Effective electron mass and band gap calculated for crystals that contain sulfur

For 8 crystals that contain sulfur we have calculated the effective electron mass and band gap with LDA, using VASP, and the results are collected in the following table. All crystal structures were first relaxed with a different method, namely PBE+D3(BJ), and then used in these calculations. The mean atomic mass needs no calculation of this kind, since the formula determines it.

| crystal | structure | mean atomic mass (u) | electron mass (mₑ) | band gap (eV) |
|---|---|---|---|---|
| Bi4Se3SI4 | Pm | 134 | 0.29 | 1.3 |
| Bi2S3 | Pnma | 103 | 0.41 | 1.1 |
| As4Se3SI4 | Pm | 90 | 0.22 | 0.9 |
| Se8S | P1 | 74 | 0.11 | 0.5 |
| InS | P6_3mc | 73 | 0.11 | 0.5 |
| Al8Te3Se3S2 | P3m1 | 56 | 0.52 | 0.6 |
| Se2S7 | P1 | 42 | 0.88 | 1.3 |
| Si2SeS3 | Cm | 39 | 0.85 | 2.1 |

A larger band gap mostly goes together with a larger effective electron mass in this table, although some crystals depart from this. Exceptions exist, and Bi4Se3SI4 and Al8Te3Se3S2 provide one. Although Bi4Se3SI4 has the larger band gap of the two, 1.3 eV against 0.6 eV, its effective electron mass of 0.29 mₑ is smaller than that of Al8Te3Se3S2, 0.52 mₑ.

It should be kept in mind that such calculations say nothing about whether each of these crystals can actually be made. Some of them exist only on paper.